In the table, 9 crystals that contain carbon appear with their elastic constant C11, Young's modulus and Debye temperature. Each value was calculated with MACE-MPA-0 in MACE. Whether all of these crystals can actually be made was not settled by the calculations, and some of them exist only on paper.

```
crystal     structure  C11 (GPa)  Young's modulus (GPa)  elastic Debye temperature (K)
Al2CS           P-4m2      252.0                 150.44                         627.57
ZrHfC2         P4/mmm      536.6                 476.47                         639.07
Ta3NbC4         Pm-3m      733.4                 526.64                         600.06
HfTi3Al2C2       P3m1      256.1                 209.19                         520.09
LaNdB4C4         P4/m      454.1                 259.10                         632.66
K2SrC2O6         R-3m      100.2                  50.65                         354.72
Mn3InC          Pm-3m      246.0                 204.48                         462.74
NbCrCN         P4/mmm      336.2                 275.62                         599.36
Hf2Nb3C5         R-3m      537.6                 466.30                         634.15
```

As a rule, though not without exceptions, the crystals with the higher elastic constant C11 were also those with the higher Young's modulus. One exception was Al2CS. Its elastic constant C11 of 252.0 GPa was higher than the 246.0 GPa of Mn3InC, but its Young's modulus of 150.44 GPa was lower than the 204.48 GPa of Mn3InC. Reading down the column, we found the highest Young's modulus for Ta3NbC4 (526.64 GPa) and the lowest Young's modulus for K2SrC2O6 (50.65 GPa).